Calculated band gap, formation energy, lattice parameter c and mean nearest-neighbour distance for crystals of space group P4mm that contain chlorine

Calculated values of band gap, formation energy, lattice parameter c and mean nearest-neighbour distance follow for 6 crystals of space group P4mm that contain chlorine. Method: r2SCAN. Program: unnamed code.

| crystal | band gap (eV) | formation energy (eV/atom) | c (Å) | mean nearest-neighbour distance (Å) |
|---|---|---|---|---|
| Th2BrN2Cl | 2.9 | -2.369 | 7.411 | 2.661 |
| In2Tl2IBr2Cl | 1.8 | -0.892 | 8.264 | 3.272 |
| In2Ag2IBr2Cl | 1.4 | -0.618 | 9.467 | 2.857 |
| La2AsClF2 | 0.6 | -3.145 | 6.909 | 2.686 |
| La2SbClF2 | 0.5 | -3.005 | 7.063 | 2.732 |
| La2BiClF2 | 0.5 | -2.917 | 7.122 | 2.743 |

The formation energy and the lattice parameter c give one and the same order for all crystals in the table.